Crystals of space group C2 that contain arsenic: calculated density, transverse speed of sound and Poisson's ratio

For 13 crystals of space group C2 that contain arsenic, the density, transverse speed of sound and Poisson's ratio listed in the table are results of calculations carried out with MACE 0.3.16 at the MACE-MPA-0 level.

```
crystal        density (g/cm³)  transverse speed of sound (km/s)  Poisson's ratio
In4B2Sb3As3               5.70                              1.82           0.3400
AlGaInSb2As               4.95                              2.18           0.2931
Al3As2PO12                2.88                              3.12           0.1135
GaB6As                    4.03                              2.86           0.3681
AlGa3InAs5                4.86                              2.38           0.3045
Al2GaIn3As4P2             4.51                              2.50           0.3123
Ga3In2As5                 5.18                              2.21           0.3043
MgCdSi2As2P2              3.68                              2.69           0.3397
Al2In6Sb5As3              5.12                              1.94           0.3134
Ga5Sb2AsN2                5.76                              2.09           0.3110
Mg2Ge2As3P                3.78                              2.34           0.3431
Al8Sb4As3P                3.85                              2.81           0.2932
Mg2SiSnAs4                3.94                              2.29           0.3496
```

The data suggest that the density is generally lower in crystals whose transverse speed of sound is higher. One pair that goes against it is GaB6As and Mg2Ge2As3P. Although GaB6As has the higher transverse speed of sound, 2.86 km/s compared with 2.34 km/s, its density of 4.03 g/cm³ is higher than the 3.78 g/cm³ of Mg2Ge2As3P. The transverse speed of sound spans the range from 1.82 km/s for In4B2Sb3As3 to 3.12 km/s for Al3As2PO12. The 5 crystals that contain phosphorus have a mean transverse speed of sound of 2.69 km/s, compared with 2.22 km/s for the remainder.